For 15 films that contain cadmium, we calculated electron affinity and band gap with LDA, using SIESTA. The results are given in the following table.

| crystal | crystal structure | film | electron affinity (eV) | band gap (eV) |
|---|---|---|---|---|
| CdS(110) | zinc blende | 14.4 Å | 4.48 | 1.56 |
| CdSnAs2(11-20) | R-3m | 4.0 Å | 4.11 | 1.00 |
| CdHgSeS(11-20) | P3m1 | 6.4 Å | 4.12 | 1.68 |
| MgCdTeS(11-20) | R3m | 6.5 Å | 3.76 | 1.99 |
| ScInCdO4(11-20) | R3m | 8.5 Å | 4.02 | 1.61 |
| CdHgS2(11-20) | R3m | 4.1 Å | 3.89 | 1.85 |
| Mg2ZnCdO4(001) | – | 12 Å, Cd at the surface | 4.12 | 0.64 |
| Cd2TeS(110) | – | 9 Å, S at the surface | 4.58 | 1.08 |
| Zn2CdHg3Te6(010) | Cm | 20.1 Å | 4.26 | 0.82 |
| CdSe(110) | zinc blende | 6.5 Å | 4.30 | 1.56 |
| BaCd2Sb2(10-11) | – | 7 Å, Ba at the surface | 3.35 | 0.61 |
| Cd2TeSe(11-20) | P3m1 | 4.4 Å | 3.54 | 2.37 |
| Cd3Br4F2(100) | I4/mmm | 15.8 Å | 5.25 | 1.81 |
| ZnCd2Te2S(010) | Imm2 | 4.3 Å | 3.67 | 1.49 |
| Zn3Cd2F10(001) | – | 8 Å, Cd at the surface | 3.68 | 3.02 |

Of all entries, BaCd2Sb2(10-11) shows the smallest electron affinity, 3.35 eV, and Cd3Br4F2(100) the largest, 5.25 eV. No clear connection between the electron affinity and the band gap can be seen in these data. The electron affinity is almost equal for ZnCd2Te2S(010) (3.67 eV) and Zn3Cd2F10(001) (3.68 eV), whereas the band gap is 1.49 eV for the former and 3.02 eV for the latter.